Shown below are 9 crystals of two elements with their Poisson's ratio, density, elastic constant C13 and elastic constant C12. All values were calculated with PET-MAD-S 1.6 using UPET.

| crystal | Poisson's ratio | density (g/cm³) | C13 (GPa) | C12 (GPa) |
|---|---|---|---|---|
| TaN (P-62m) | 0.24 | 14.13 | 116 | 211.01 |
| NbN (I4_1md) | 0.21 | 8.13 | 142 | 145.38 |
| SiC5 (P-3m1) | 0.15 | 3.41 | 94 | 131.88 |
| Hf2Rh (I4/mcm) | 0.40 | 13.24 | 84 | 131.80 |
| AlN (wurtzite) | 0.23 | 3.27 | 97 | 118.05 |
| V2C (CdI2 type) | 0.27 | 5.87 | 93 | 87.54 |
| RuGe2 (I4/mcm) | 0.29 | 8.83 | 90 | 81.04 |
| ZnSe (wurtzite) | 0.30 | 5.26 | 35 | 43.34 |
| Nb3Te4 (P6_3/m) | 0.26 | 7.06 | 43 | 36.03 |

Of the crystals in the table, NbN has the highest elastic constant C13 at 142 GPa, and ZnSe has the lowest, at 35 GPa. There is a tendency for a higher elastic constant C13 to go with a higher elastic constant C12.

V2C and Hf2Rh go against this tendency. The elastic constant C13 of V2C is higher (93 GPa against 84 GPa), while its elastic constant C12 is lower: 87.54 GPa against 131.80 GPa. A mean elastic constant C13 of 118 GPa is found for the 3 crystals that contain nitrogen, against 73 GPa for all other entries.